### Table of density of states near the Fermi level, elastic constant C11 and elastic constant C12 for crystals with the Heusler structure that contain molybdenum

Below are 6 crystals with the Heusler structure that contain molybdenum. For each, the density of states near the Fermi level, elastic constant C11 and elastic constant C12 were calculated with r2SCAN, using the unnamed code.

```
crystal  DOS within 0.2 eV of the Fermi level (states/eV per atom)  C11 (GPa)  C12 (GPa)
V2FeMo                                                       0.381      475.6     126.03
TaWMo2                                                       0.436      480.2     164.22
NbWMo2                                                       0.466      475.7     154.45
AlNi2Mo                                                      0.750      235.5     205.44
AlRu2Mo                                                      0.910      356.8     214.68
TiNbMo2                                                      1.099      292.6     154.40
```

An inverse trend is visible. Crystals with a higher elastic constant C11 mostly show a lower density of states near the Fermi level. Not every pair follows this. TaWMo2 has an elastic constant C11 of 480.2 GPa, and V2FeMo one of 475.6 GPa. The density of states near the Fermi level of TaWMo2 is higher, however, at 0.436 states/eV per atom compared with 0.381 states/eV per atom. At the top of the range lies TiNbMo2, with a density of states near the Fermi level of 1.099 states/eV per atom. At the bottom lies V2FeMo, with 0.381 states/eV per atom.